# Computed volume per atom and maximum atomic spin moment for crystals of space group Cc

Using VASP at the PBE+U level, I obtained the volume per atom and maximum atomic spin moment for 6 crystals of space group Cc, as tabulated below. I list the mean atomic mass for reference. It follows from the chemical formula rather than from the calculations.

| crystal | mean atomic mass (u) | volume per atom (Å³) | max. spin moment of an atom (μB) |
|---|---|---|---|
| Na4Eu2SnAs4 | 74.03 | 28.56 | 6.8 |
| CsVS2O6 | 34.40 | 17.63 | 1.9 |
| SrLiMnF6 | 29.28 | 14.18 | 3.8 |
| V3Cr2O9 | 28.63 | 12.69 | 3.7 |
| GaCd2FeO5 | 47.82 | 12.67 | 4.3 |
| Li4CoO3 | 16.84 | 10.12 | 2.6 |

Of all entries, Na4Eu2SnAs4 has the largest maximum atomic spin moment (6.8 μB) and CsVS2O6 the smallest (1.9 μB). A higher mean atomic mass mostly goes along with a larger maximum atomic spin moment in this set. An exception: CsVS2O6 has a higher mean atomic mass than V3Cr2O9 (34.40 u against 28.63 u), yet its maximum atomic spin moment of 1.9 μB is smaller than the 3.7 μB of V3Cr2O9.